# Calculated values of lattice parameter a and density for crystals of space group P3m1 that contain carbon

I computed the lattice parameter a and density of 17 crystals of space group P3m1 that contain carbon at the PBEsol level with GPAW, and the table below summarizes the values.

```
crystal     a (Å)  density (g/cm³)
Si3Ge5Pb3C  4.039              6.2
Sn2PbC3     3.606              8.0
HfGe3Pb5C3  3.569              9.2
Sn2C        3.504              6.8
VAlC2       3.350              4.0
TiMo2SiC4   3.311              5.4
GeSn2C5     3.256              6.1
Zr2TaSiC2   3.243              8.2
VPbCO       3.238              7.6
Hf2TaSiC2   3.225             11.9
TiSiC2      3.196              3.6
TaGaGeC     3.162              8.7
TiTa2Nb5C4  3.093              9.4
MoSi4C5     3.093              4.1
Ti2TaSiC2   3.077              7.5
ZrSi4Ge2C3  3.059              4.5
TiTaVC3     3.052              8.8
```

The lattice parameter a and the density do not appear to be related in any clear way here.